Formation energy, volume per atom and density of states near the Fermi level in crystals of space group R-3m

None of the numbers in this table were measured. They are the formation energy, volume per atom and density of states near the Fermi level of 7 crystals of space group R-3m, computed with PBE in VASP 6.6.1.

```
crystal     formation energy (eV/atom)  volume per atom (Å³)  DOS within 0.2 eV of the Fermi level (states/eV per atom)
Ni4Pt                             0.03                  12.2                                                        1.7
Ni3Cu3Si2                        -0.22                  11.4                                                        0.4
Y4MgScIr2                        -0.36                  22.8                                                        0.8
Zr2Nb2MoC5                       -0.59                  11.7                                                        0.3
TiSiN2                           -0.93                   8.7                                                        0.1
Nb3VN4                           -0.98                  10.3                                                        0.6
Ti4AlN5                          -1.60                   9.4                                                        0.3
```

There is a general tendency in the table for a larger volume per atom to go along with a higher density of states near the Fermi level. The tendency does not hold everywhere. Compared with Nb3VN4, Zr2Nb2MoC5 has a larger volume per atom (11.7 Å³ against 10.3 Å³) but a lower density of states near the Fermi level (0.3 states/eV per atom against 0.6 states/eV per atom). On average, the volume per atom is 9.5 Å³ for the 3 crystals that contain nitrogen and 14.5 Å³ for the remaining ones.